Set: 9 films with (001) faces that contain oxygen. Quantities: surface energy and mean nearest-neighbour distance. Source: MACE-MPA-0 calculations in MACE.

| crystal | crystal structure | film | surface energy (J/m²) | mean nearest-neighbour distance (Å) |
|---|---|---|---|---|
| BaO2(001) | I4/mmm | 16.9 Å | 0.40 | 1.879 |
| AgO(001) | I4_1/a | 9.2 Å | 0.58 | 2.117 |
| ZnSnO3(001) | C2/m | 11.8 Å | 0.61 | 1.977 |
| MgGeO3(001) | C2/m | 18.7 Å | 0.64 | 1.890 |
| TiSiO4(001) | P2_1 | 4.8 Å | 1.14 | 1.655 |
| SnO2(001) | Pbcn | 5.3 Å | 1.25 | 2.029 |
| Y2HfO5(001) | Cmcm | 10.8 Å | 1.34 | 2.113 |
| SiGeO4(001) | P2_1 | 7.1 Å | 1.41 | 1.636 |
| ZrHfO4(001) | P2_1 | 10.6 Å | 2.05 | 2.058 |

The mean nearest-neighbour distance is largest for AgO(001) and smallest for SiGeO4(001). The two values are 2.117 Å and 1.636 Å. The mean nearest-neighbour distance and the surface energy show no clear relation in this table. AgO(001) and Y2HfO5(001) have nearly the same mean nearest-neighbour distance, 2.117 Å and 2.113 Å. Their surface energy differs clearly: 0.58 J/m² against 1.34 J/m².